# Elastic constant C44, minimum optical phonon frequency and Debye temperature of crystals of four elements

Below are the elastic constant C44, minimum optical phonon frequency and Debye temperature of 15 crystals of four elements, all calculated in UPET at the PET-OMAD-S level.

```json
[
  {"crystal": "TaW2CN2", "structure": "P-6m2", "C44 (GPa)": 207.0, "min. optical phonon at Γ (cm⁻¹)": 117, "elastic Debye temperature (K)": 550.85},
  {"crystal": "Hf2TiC2N", "structure": "P-3m1", "C44 (GPa)": 195.5, "min. optical phonon at Γ (cm⁻¹)": 107, "elastic Debye temperature (K)": 592.12},
  {"crystal": "HfVCN", "structure": "R3m", "C44 (GPa)": 180.3, "min. optical phonon at Γ (cm⁻¹)": 167, "elastic Debye temperature (K)": 610.56},
  {"crystal": "NbVBC", "structure": "R3m", "C44 (GPa)": 178.0, "min. optical phonon at Γ (cm⁻¹)": 191, "elastic Debye temperature (K)": 727.98},
  {"crystal": "ZrNb3Al2C2", "structure": "P3m1", "C44 (GPa)": 117.2, "min. optical phonon at Γ (cm⁻¹)": 77, "elastic Debye temperature (K)": 538.24},
  {"crystal": "TaNbCN", "structure": "P4/mmm", "C44 (GPa)": 107.4, "min. optical phonon at Γ (cm⁻¹)": -122, "elastic Debye temperature (K)": 549.21},
  {"crystal": "Zr2Hf2TiN5", "structure": "I4mm", "C44 (GPa)": 105.7, "min. optical phonon at Γ (cm⁻¹)": 94, "elastic Debye temperature (K)": 567.88},
  {"crystal": "AlGa2As2N", "structure": "I-4m2", "C44 (GPa)": 54.2, "min. optical phonon at Γ (cm⁻¹)": 73, "elastic Debye temperature (K)": 364.89},
  {"crystal": "Cu2HgSiS4", "structure": "I-42m", "C44 (GPa)": 36.5, "min. optical phonon at Γ (cm⁻¹)": 43, "elastic Debye temperature (K)": 286.04},
  {"crystal": "Si4Ge4SnC", "structure": "R3m", "C44 (GPa)": 34.8, "min. optical phonon at Γ (cm⁻¹)": 38, "elastic Debye temperature (K)": 349.00},
  {"crystal": "Al2Ga5As4P3", "structure": "R3m", "C44 (GPa)": 34.8, "min. optical phonon at Γ (cm⁻¹)": 35, "elastic Debye temperature (K)": 358.40},
  {"crystal": "CdPb2SeS2", "structure": "P-3m1", "C44 (GPa)": 32.5, "min. optical phonon at Γ (cm⁻¹)": 49, "elastic Debye temperature (K)": 199.60},
  {"crystal": "CdSnTeSe", "structure": "P4/mmm", "C44 (GPa)": 17.4, "min. optical phonon at Γ (cm⁻¹)": -44, "elastic Debye temperature (K)": 211.46},
  {"crystal": "Zn3Cd2Te3Se2", "structure": "R3m", "C44 (GPa)": 17.1, "min. optical phonon at Γ (cm⁻¹)": 26, "elastic Debye temperature (K)": 200.43},
  {"crystal": "Cs2AuPCl6", "structure": "P4/mmm", "C44 (GPa)": 9.5, "min. optical phonon at Γ (cm⁻¹)": -146, "elastic Debye temperature (K)": 198.77}
]
```

The highest Debye temperature belongs to NbVBC (727.98 K), the lowest to Cs2AuPCl6 (198.77 K). Where the Debye temperature is higher, the elastic constant C44 tends to be higher too.

NbVBC goes against this: its Debye temperature is higher than that of TaW2CN2 (727.98 K against 550.85 K), yet its elastic constant C44 is lower (178.0 GPa against 207.0 GPa). A further exception concerns Zr2Hf2TiN5 and ZrNb3Al2C2. Although the Debye temperature of Zr2Hf2TiN5 is higher (567.88 K against 538.24 K), its elastic constant C44 is lower (105.7 GPa against 117.2 GPa). Imaginary phonon frequencies appear in the table with a negative sign. Where they occur, the structure is not stable in this form.